**Calculated shear modulus and mean nearest-neighbour distance for crystals that contain molybdenum**

For this comparison I took 13 crystals that contain molybdenum and calculated their shear modulus and mean nearest-neighbour distance with SevenNet-l3i5, using SevenNet 0.13.0.

```
crystal            shear modulus (GPa)  mean nearest-neighbour distance (Å)
MoTeO6 (P2_1/m)                    102                                1.881
Cr2Mo2C3 (C2/m)                     67                                1.996
Cr3WMo2N6 (Cm)                     125                                2.058
CrW2MoN4 (Cm)                      122                                2.112
CrMo3N4 (P-3m1)                     55                                2.148
HfMo2N3 (P-6m2)                    101                                2.197
Mn2Co4WMoP4 (Pm)                    62                                2.272
AlW2Mo2S8 (Imm2)                    24                                2.332
Ti3MoSi4 (Pm)                       75                                2.482
ZrNi6Mo (Pmm2)                      42                                2.487
NbMoTe2Se2 (P2/m)                    8                                2.650
WMo3 (P2/m)                         54                                2.736
LaMoSb3 (Pbcm)                      28                                2.949
```

Of all the crystals in the table, Cr3WMo2N6 has the highest shear modulus, 125 GPa. The lowest shear modulus, 8 GPa, belongs to NbMoTe2Se2. I see a general tendency for the mean nearest-neighbour distance to be smaller when the shear modulus is higher. It is a tendency, not a law. The rule does not hold for Ti3MoSi4 compared with CrMo3N4. Its shear modulus is higher (75 GPa versus 55 GPa), but its mean nearest-neighbour distance is larger (2.482 Å versus 2.148 Å). Splitting the table in two, I get a mean shear modulus of 101 GPa for the 4 crystals that contain nitrogen and of 51 GPa for the rest.